**Computed values for single layers: in-plane Young's modulus, minimum direct gap and mean nearest-neighbour distance**

The following table gathers 8 single layers. For each of them, the in-plane Young's modulus, minimum direct gap and mean nearest-neighbour distance were obtained by calculation with PBE+D4 in CP2K.

| crystal | in-plane Young's modulus (N/m) | minimum direct gap (eV) | mean nearest-neighbour distance (Å) |
|---|---|---|---|
| GaTlSeS | 53.68 | 0.41 | 2.541 |
| GaInSeS | 61.38 | 1.26 | 2.516 |
| InTe | 44.17 | 1.64 | 2.824 |
| InSe | 50.04 | 1.69 | 2.666 |
| In2SeS | 52.31 | 1.78 | 2.604 |
| Al2SeS | 79.21 | 2.70 | 2.384 |
| AlN | 115.19 | 4.23 | 1.794 |
| BN | 278.43 | 4.65 | 1.449 |

The highest in-plane Young's modulus in the table belongs to BN (278.43 N/m), the lowest to InTe (44.17 N/m). If we arrange the crystals by in-plane Young's modulus and then by mean nearest-neighbour distance, the second sequence is the first read backwards, with no exception.